Using EAM as implemented in LAMMPS, we computed the shear modulus and longitudinal speed of sound of 6 crystals of space group Imma. The table below summarizes these values.

| crystal | shear modulus (GPa) | longitudinal speed of sound (km/s) |
|---|---|---|
| ZrAlAg | 34.9 | 4.976 |
| TiAlCu | 29.9 | 5.098 |
| TaW | 105.2 | 4.601 |
| NiPd | 49.4 | 4.610 |
| FeNi2Pt | 59.7 | 4.524 |
| TaCoCu | 66.1 | 4.541 |

The shear modulus and the longitudinal speed of sound largely run against each other, so a higher shear modulus mostly comes with a lower longitudinal speed of sound. An exception is TaW: its shear modulus is higher than that of FeNi2Pt (105.2 GPa against 59.7 GPa), yet its longitudinal speed of sound is higher (4.601 km/s against 4.524 km/s).